We consider 17 crystals that contain tellurium. For each of them, Debye temperature and elastic constant C11 were calculated with MACE-MPA-0, using MACE.

| crystal | structure | elastic Debye temperature (K) | C11 (GPa) |
|---|---|---|---|
| Hg6TeSe4S | P3m1 | 140.69 | 58.0 |
| MgZn2HgTe4 | P-4m2 | 175.96 | 64.6 |
| Rh3Pb2Te2 | R-3m | 204.43 | 110.5 |
| Zn4Te2SeS | R3m | 228.26 | 78.8 |
| Zr2GaBiTe2 | P-4m2 | 275.29 | 119.4 |
| WTeO6 | P4/mmm | 587.96 | 474.5 |
| HfSn3Te8 | R-3m | 133.47 | 36.0 |
| Ca2GaAgTe4 | I-42m | 118.91 | 38.8 |
| Mg6CdTe5Se2 | R3m | 195.93 | 60.6 |
| Sr2ZnTeO6 | Fm-3m | 453.57 | 182.4 |
| Sn3Te2S | P-3m1 | 197.32 | 69.1 |
| ZnTe | rock salt | 209.99 | 80.1 |
| SnPb4Te3S2 | R-3m | 178.41 | 70.0 |
| Sn2Te3S | R-3m | 118.15 | 38.1 |
| Sn5Te4Se | I4/mmm | 188.20 | 64.3 |
| LaBiTeO2 | I4mm | 205.52 | 143.3 |
| Cu4TeSe5 | I4/m | 249.89 | 123.6 |

- For WTeO6 the elastic constant C11 is 474.5 GPa, the highest value in the table. For HfSn3Te8 it is 36.0 GPa, the lowest value.
- There is a general trend between the Debye temperature and the elastic constant C11. It is not strict, but a higher Debye temperature mostly means a higher elastic constant C11.
- Zn4Te2SeS and Rh3Pb2Te2 run against this tendency. Although Zn4Te2SeS has the higher Debye temperature (228.26 K, compared with 204.43 K for Rh3Pb2Te2), its elastic constant C11 of 78.8 GPa is lower than the 110.5 GPa of Rh3Pb2Te2.
- Of the crystals in the table, 3 contain oxygen. Their average elastic constant C11 is 266.7 GPa. For the remaining crystals the average is 72.3 GPa.